Notes on films with (001) faces that contain germanium: mean nearest-neighbour distance, work function and surface energy

Each row is one of 14 films with (001) faces that contain germanium. The columns hold the mean nearest-neighbour distance, work function and surface energy. We calculated them in VASP with PBEsol.

| crystal | crystal structure | film | mean nearest-neighbour distance (Å) | work function (eV) | surface energy (J/m²) |
|---|---|---|---|---|---|
| LiGe(001) | I4_1/amd | 17.1 Å | 2.681 | 3.347 | 0.5 |
| GeC(001) | rock salt | 8.7 Å | 2.116 | 4.510 | 0.8 |
| NbGe2(001) | I4/mmm | 17.0 Å | 2.687 | 4.222 | 1.4 |
| NiPd2IrGe2(001) | P-4m2 | 12.7 Å | 2.468 | 4.763 | 1.4 |
| Ni2SiGe(001) | P2_1/m | 11.3 Å | 2.288 | 4.485 | 1.6 |
| NiGe(001) | Pnma | 8.6 Å | 2.334 | 4.553 | 1.7 |
| NiRuGe2(001) | P2_1/m | 6.3 Å | 2.358 | 4.673 | 1.8 |
| TiSiGe(001) | P2/c | 6.3 Å | 2.458 | 4.662 | 1.8 |
| CoNiSiGe(001) | P2_1/m | 11.7 Å | 2.280 | 4.483 | 1.9 |
| Co2SiGe(001) | P2_1 | 9.0 Å | 2.273 | 4.620 | 2.2 |
| CoIrSiGe(001) | P2_1 | 9.4 Å | 2.341 | 4.989 | 2.2 |
| Ru2SiGe(001) | P2_1 | 14.3 Å | 2.398 | 4.630 | 2.5 |
| Ta3Si5Ge(001) | C2 | 13.2 Å | 2.575 | 4.288 | 2.6 |
| TiNiGe(001) | Pnma | 10.6 Å | 2.425 | 3.977 | 2.6 |

A similar work function does not mean a similar surface energy. GeC(001) and CoNiSiGe(001) show this: 4.510 eV and 4.483 eV for the work function, but 0.8 J/m² and 1.9 J/m² for the surface energy. There is no clear link between the work function and the surface energy here. The mean surface energy is 2.1 J/m² for the 7 crystals that contain silicon. It is 1.5 J/m² for all the others.